For 8 crystals of space group P2_13, the table gives the formation energy and volume per atom as obtained from PBEsol calculations carried out with GPAW. The mean atomic mass is simply obtained from the formula, whereas the other values come from the calculations.

```
crystal  formation energy (eV/atom)  mean atomic mass (u)  volume per atom (Å³)
MnSi                         -0.549                    42                  11.3
NiSi                         -0.490                    43                  11.2
NiSbS                        -0.415                    71                  16.7
PdAsS                        -0.422                    71                  17.4
AlPt                         -1.035                   111                  14.5
BaPtP                        -1.110                   121                  23.1
BaPtGe                       -0.892                   135                  25.6
BaPtBi                       -0.680                   180                  31.5
```

The volume per atom ranges from 11.2 Å³ for NiSi to 31.5 Å³ for BaPtBi. Crystals with a higher mean atomic mass tend to have a larger volume per atom as well, although the trend is not without exceptions.

AlPt and PdAsS show that the rule can fail. The mean atomic mass is higher for AlPt (111 u) than for PdAsS (71 u), whereas the volume per atom is smaller for AlPt (14.5 Å³) than for PdAsS (17.4 Å³). Averaged over the 3 crystals that contain barium, the volume per atom is 26.7 Å³. For the remaining crystals the mean is 14.2 Å³.